Calculated maximum atomic spin moment, degree of spin polarisation near the Fermi level and density of states near the Fermi level of crystals that contain oxygen

Below are calculated values for 8 crystals that contain oxygen. The table gives the maximum atomic spin moment, degree of spin polarisation near the Fermi level and density of states near the Fermi level, computed with rSCAN in VASP 6.6.1. All structures come from an earlier relaxation with PBEsol. The formula alone gives the mean atomic mass. No calculation was needed for it.

```
crystal            max. spin moment of an atom (μB)  degree of spin polarisation (%)  DOS within 0.2 eV of the Fermi level (states/eV per atom)  mean atomic mass (u)
La2ScRuO6 (Fm-3m)                               0.8                            99.64                                                        0.3                    52
BiFeO3 (R3c)                                    3.9                            32.08                                                        0.3                    63
TiNbO4 (I-4m2)                                  0.5                            73.05                                                        0.4                    34
Y2Co2S3O3 (P-4m2)                               0.8                            43.84                                                        0.5                    44
MoO2 (I4_1/amd)                                 1.8                            89.45                                                        0.3                    43
TiNb2O6 (P-3m1)                                 0.7                             7.89                                                        0.9                    37
Ba2CuWO6 (Fm-3m)                                0.7                           100.00                                                        0.2                    62
CdCuO2 (P3m1)                                   0.6                            77.67                                                        0.5                    52
```

- The highest density of states near the Fermi level belongs to TiNb2O6, at 0.9 states/eV per atom. The lowest belongs to Ba2CuWO6, at 0.2 states/eV per atom.
- Crystals with a higher density of states near the Fermi level mostly have a lower degree of spin polarisation near the Fermi level.
- CdCuO2 and BiFeO3 go against this. CdCuO2 has a higher density of states near the Fermi level (0.5 states/eV per atom against 0.3 states/eV per atom), yet its degree of spin polarisation near the Fermi level is higher (77.67 % against 32.08 %).

Calculations of this kind do not tell us whether each crystal can be made. Some of them exist only on paper.